For 12 point defects in crystals that contain sulfur, the outward shift of the neighbours and maximum shift of a host atom below were calculated with r2SCAN+rVV10 using the unnamed code.

<table>
<tr><th>crystal</th><th>crystal structure</th><th>defect</th><th>mean outward shift of neighbours (Å)</th><th>max. shift of a host atom (Å)</th></tr>
<tr><td>Sn2SeS</td><td>Pmn2_1</td><td>Se vacancy, cell of 31 atoms</td><td>-0.38</td><td>0.477</td></tr>
<tr><td>TaS2</td><td>R3m</td><td>S vacancy (site 2 of 4), cell of 23 atoms</td><td>0.19</td><td>0.469</td></tr>
<tr><td>TaWMo2S8</td><td>Pmm2</td><td>Mo-on-S antisite (next to 2 Mo and 1 W), cell of 24 atoms</td><td>-0.19</td><td>0.305</td></tr>
<tr><td>CdHgS2</td><td>R3m</td><td>Cd vacancy, cell of 27 atoms</td><td>-0.18</td><td>0.235</td></tr>
<tr><td>PbSnS2</td><td>Amm2</td><td>Sn-on-S antisite (5-fold site), cell of 24 atoms</td><td>0.03</td><td>0.172</td></tr>
<tr><td>WSeS</td><td>P6_3mc</td><td>S-on-W antisite, cell of 24 atoms</td><td>0.09</td><td>0.149</td></tr>
<tr><td>BaS2</td><td>C2/c</td><td>Ba vacancy, cell of 23 atoms</td><td>-0.01</td><td>0.121</td></tr>
<tr><td>CrPS4</td><td>C2/m</td><td>P-on-Cr antisite, cell of 36 atoms</td><td>0.05</td><td>0.116</td></tr>
<tr><td>W2Mo2Se3S5</td><td>P3m1</td><td>W vacancy (next to 6 S), cell of 47 atoms</td><td>0.03</td><td>0.095</td></tr>
<tr><td>Mo2TeS3</td><td>P3m1</td><td>S vacancy (site 2 of 3), cell of 23 atoms</td><td>-0.01</td><td>0.080</td></tr>
<tr><td>W2Se3S</td><td>P3m1</td><td>S vacancy, cell of 23 atoms</td><td>-0.04</td><td>0.049</td></tr>
<tr><td>Y2CS</td><td>R-3m</td><td>S vacancy, cell of 27 atoms</td><td>0.02</td><td>0.029</td></tr>
</table>

No clear link between maximum shift of a host atom and outward shift of the neighbours appears here. The maximum shift of a host atom of the Se vacancy in Sn2SeS (0.477 Å) nearly matches that of the S vacancy in TaS2 (0.469 Å), while the outward shift of the neighbours differs clearly, -0.38 Å against 0.19 Å. Of these crystals, the S vacancy in TaS2 has the largest outward shift of the neighbours, at 0.19 Å, and the Se vacancy in Sn2SeS the smallest outward shift of the neighbours, at -0.38 Å.